Listed below are 10 crystals that contain lithium with their density and effective hole mass, each worked out in GPAW 26.7.0 with LDA.

| crystal | density (g/cm³) | hole mass (mₑ) |
|---|---|---|
| BaLiBi (P-6m2) | 6.236 | 0.07 |
| NaLi2Bi (Heusler) | 5.168 | 0.13 |
| LiGa2CuTe4 (I-4) | 5.574 | 0.23 |
| BaSr3Li4P4 (C2/m) | 3.514 | 0.24 |
| LiGa2AgSe4 (I-4) | 5.153 | 0.36 |
| LiAlTe2 (I-42d) | 4.213 | 0.40 |
| LiAlBr4 (Cmmm) | 4.173 | 0.97 |
| LiAl2AgS4 (I-4) | 3.156 | 1.58 |
| Li2VSbO6 (R-3) | 4.960 | 1.74 |
| Li2NiH4 (I4/mmm) | 2.361 | 1.96 |

As a rule of thumb, the effective hole mass tends to be smaller where the density is higher. There are exceptions. Not all crystals follow this pattern. The density is higher for Li2VSbO6 (4.960 g/cm³) than for BaSr3Li4P4 (3.514 g/cm³), whereas the effective hole mass of Li2VSbO6 (1.74 mₑ) is larger than that of BaSr3Li4P4 (0.24 mₑ).

Volumes calculated with LDA tend to be slightly smaller than measured ones, which makes the densities slightly too high.